Here are calculated maximum atomic spin moments for 6 crystals that contain zirconium. The calculations were done with LDA in Quantum ESPRESSO. I took the mean atomic mass straight from the formula, not from the calculations.

```
crystal        structure  mean atomic mass (u)  max. spin moment of an atom (μB)
Sr4ZrTiMn2O12     I4/mmm                    40                              2.27
CaZrCo5Ni5          Cmm2                    60                              1.46
ZrTiCl2F2          P-6m2                    41                              0.55
Sr2ZrMnO6         P4/mmm                    42                              2.29
ZrTiCl2F2          P-3m1                    41                              0.66
SrZrFe2O6         P4/mmm                    39                              1.35
```

Between mean atomic mass and maximum atomic spin moment there is no clear pattern in this table. Of the entries, 3 contain oxygen. Their mean maximum atomic spin moment is 1.97 μB, while the other crystals come to 0.89 μB.